The table lists the electron affinity and band gap of 7 films that contain oxygen, calculated with r2SCAN+D3(BJ) in VASP 6.6.1. Prior to the calculations, each structure was relaxed using PBEsol.

```
crystal        crystal structure                    film  electron affinity (eV)  band gap (eV)
SiO2(100)               P4_32_12                   7.6 Å                     2.0            6.5
Al2O3(0001)                    –  9 Å, Al at the surface                     1.3            5.7
MgSiO3(100)                    –  12 Å, O at the surface                     2.8            5.3
GeO2(0001)                P3_221                   9.5 Å                     4.7            4.0
MgO(10-10)              wurtzite                  14.3 Å                     2.2            3.5
Bi2SO2(101)               I4/mmm                   3.6 Å                     3.2            2.2
InCuO2(11-20)           P6_3/mmc                   6.6 Å                     4.2            0.6
```

Of all entries, GeO2(0001) has the largest electron affinity, at 4.7 eV. Al2O3(0001) has the smallest, at 1.3 eV. A larger band gap generally goes with a smaller electron affinity. The trend does not hold for GeO2(0001) against Bi2SO2(101). Although GeO2(0001) has a larger band gap, 4.0 eV compared with 2.2 eV, its electron affinity of 4.7 eV is larger than the 3.2 eV of Bi2SO2(101).